We start with 13 point defects in crystals that contain germanium. Their outward shift of the neighbours and maximum shift of a host atom were calculated with MACE-MPA-0 in MACE, and the table shows the results.

```
crystal    crystal structure                                                       defect  mean outward shift of neighbours (Å)  max. shift of a host atom (Å)
HfTi2GeO8               Pmmm                   Ti vacancy (site 2 of 2), cell of 35 atoms                                 0.157                          0.224
MgZnGe2O6                 R3            Zn-on-Ge antisite (site 1 of 2), cell of 40 atoms                                 0.128                          0.189
IrGeP                 Pmn2_1                           Ge-on-P antisite, cell of 24 atoms                                 0.086                          0.100
Ti2SiGe                 Pmmm                                 Si vacancy, cell of 31 atoms                                -0.036                          0.200
Hf3Ge2                P4/mbm                   Hf vacancy (6-fold site), cell of 29 atoms                                -0.074                          0.165
SiGe2Sn                 P3m1  Ge-on-Sn antisite (next to 1 Ge and 3 Si), cell of 32 atoms                                -0.126                          0.131
GeBi2Te4                   –    Ge-on-Te antisite (next to 6 Bi), sheet, cell of 28 atoms                                -0.136                          0.268
Si5Ge2Sn                 R3m                          Ge-on-Sn antisite, cell of 32 atoms                                -0.137                          0.138
Ge3Sn3N8                  R3                          Ge-on-Sn antisite, cell of 28 atoms                                -0.175                          0.201
Si7Ge3                    C2                   Si vacancy (site 3 of 4), cell of 39 atoms                                -0.272                          0.334
HfGe2SnO8                I-4                    O vacancy (2-fold site), cell of 23 atoms                                -0.284                          0.286
ZrGeO4                I4_1/a                                  O vacancy, cell of 23 atoms                                -0.287                          0.289
Si15Ge                  P3m1                 Si vacancy (site 12 of 15), cell of 47 atoms                                -0.326                          0.336
```

- At one end of the range is the Ti vacancy in HfTi2GeO8, whose outward shift of the neighbours is largest in the table at 0.157 Å, and at the other end is the Si vacancy in Si15Ge, whose outward shift of the neighbours is smallest, at -0.326 Å.
- As a rule, though not without exceptions, the crystals whose maximum shift of a host atom is larger have a smaller outward shift of the neighbours.
- Look at the Ti vacancy in HfTi2GeO8 and the Ge-on-Sn antisite in SiGe2Sn to see that the rule is not strict: the Ti vacancy in HfTi2GeO8 has a larger maximum shift of a host atom (0.224 Å against 0.131 Å), but a larger outward shift of the neighbours (0.157 Å against -0.126 Å).
- Another exception is found with the Si vacancy in Ti2SiGe and the Ge-on-Sn antisite in Si5Ge2Sn. The Si vacancy in Ti2SiGe has the larger maximum shift of a host atom of the two (0.200 Å against 0.138 Å), yet its outward shift of the neighbours is larger than that of the Ge-on-Sn antisite in Si5Ge2Sn (-0.036 Å against -0.137 Å).